# Results for films with (100) faces: work function and density of states near the Fermi level

I ran PBEsol calculations in VASP for 9 films with (100) faces, and the table gives the resulting work function and density of states near the Fermi level. Before these calculations, the structures were relaxed with a different method, PBE.

```
crystal          crystal structure                     film  work function (eV)  DOS within 0.2 eV of the Fermi level (states/eV per atom)
Ta4Nb2SiC5(100)                  –  10 Å, Nb at the surface               3.780                                                        0.4
WMo(100)                      Cmmm                    7.9 Å               4.149                                                        1.3
Al2Pt(100)                  I4/mcm                   15.2 Å               4.168                                                        0.4
WMoSi4(100)                   Cmmm                    6.8 Å               4.349                                                        0.7
Ga5Mo2(100)                 P4/mbm                    9.1 Å               4.506                                                        0.5
ZrNiGe2(100)                Pmn2_1                    3.9 Å               4.536                                                        0.6
TiNbP2(100)                   Imm2                    9.9 Å               4.630                                                        0.8
TaIrSi2(100)                Pmn2_1                    6.2 Å               4.692                                                        0.6
CoNiSiGe(100)                 P2_1                    4.6 Å               4.778                                                        0.6
```

In this set of crystals, the density of states near the Fermi level and the work function do not appear to be related in any clear way.